### Change in volume per atom and maximum atomic spin moment of point defects in crystals that contain zinc, calculated values

Using VASP at the PBEsol level, I obtained the change in volume per atom and maximum atomic spin moment of 6 point defects in crystals that contain zinc, as listed below.

| crystal | crystal structure | defect | change in volume (%) | max. spin moment of an atom (μB) |
|---|---|---|---|---|
| Gd2Zn6Ge3 | P-62m | 16.7% Li | -0.4 | 6.8 |
| TiZnPd2 | P4/mmm | 12.5% Mn | -0.6 | 3.8 |
| Mg5ZnO6 | C2/m | 20% Cu | 0.0 | 0.6 |
| MgZnCdO3 | P3m1 | Cu-doped, cell of 24 atoms | 0.0 | 0.6 |
| InGaZnO4 | R3m | 6.25% N | 0.3 | 0.4 |
| MgZnO2 | Pm | N-doped, cell of 24 atoms | 0.6 | 0.3 |

The change in volume per atom and the maximum atomic spin moment tend to move in opposite directions: where the change in volume per atom is larger, the maximum atomic spin moment is mostly smaller. The tendency does not hold for Gd2Zn6Ge3 with 16.7% Li and TiZnPd2 with 12.5% Mn: although the change in volume per atom of Gd2Zn6Ge3 with 16.7% Li (-0.4 %) is larger than that of TiZnPd2 with 12.5% Mn (-0.6 %), the maximum atomic spin moment of Gd2Zn6Ge3 with 16.7% Li (6.8 μB) is larger than that of TiZnPd2 with 12.5% Mn (3.8 μB). I average the change in volume per atom separately: 0.2 % for the 3 crystals that contain magnesium, and -0.2 % for the rest.